Computed volume per atom, maximum zone-centre phonon frequency without LO shift and elastic constant C12 for crystals of three elements

We calculated the volume per atom, maximum zone-centre phonon frequency without LO shift and elastic constant C12 of 17 crystals of three elements. The calculations used SevenNet-0 and were run in SevenNet.

```
crystal   structure  volume per atom (Å³)  max. phonon at Γ, no LO shift (cm⁻¹)  C12 (GPa)
MgCuO2         R-3m                   9.7                                 494.6        219
Co6WMo        P-6m2                  11.6                                 280.9        245
Zr3MoN4       P-6m2                  11.7                                 634.6        180
TiWN           P3m1                  11.9                                 618.7        173
Co4GeSn       P-6m2                  12.8                                 261.7        249
Zn5HgO6        P3m1                  13.2                                 532.2         99
ZrAl8Co4     I4/mmm                  13.9                                 373.2        105
TiCu2Mo       P-6m2                  14.1                                 245.8        184
TaNbCo2      P4/mmm                  14.7                                 175.3        159
TiAl2Ir       I-4m2                  14.9                                 292.8        187
Ti2WSi2      P4/mbm                  15.0                                 436.1        160
TaSbO4        I-4m2                  15.5                                 569.8        135
Ag6Si2B       P-62m                  16.7                                 356.2         67
LaCuO2     P6_3/mmc                  18.3                                 737.4         67
HfSiSe4       P-4m2                  22.5                                 283.4         91
YGaPb         P-62m                  25.1                                 142.2         54
Cs2ClF         R-3m                  35.6                                 157.8         14
```

In general, a higher elastic constant C12 goes with a smaller volume per atom. Compare TiAl2Ir with Zn5HgO6. The elastic constant C12 is 187 GPa for TiAl2Ir and 99 GPa for Zn5HgO6. The volume per atom is 14.9 Å³ for TiAl2Ir and 13.2 Å³ for Zn5HgO6, so it is larger for the crystal with the higher elastic constant C12.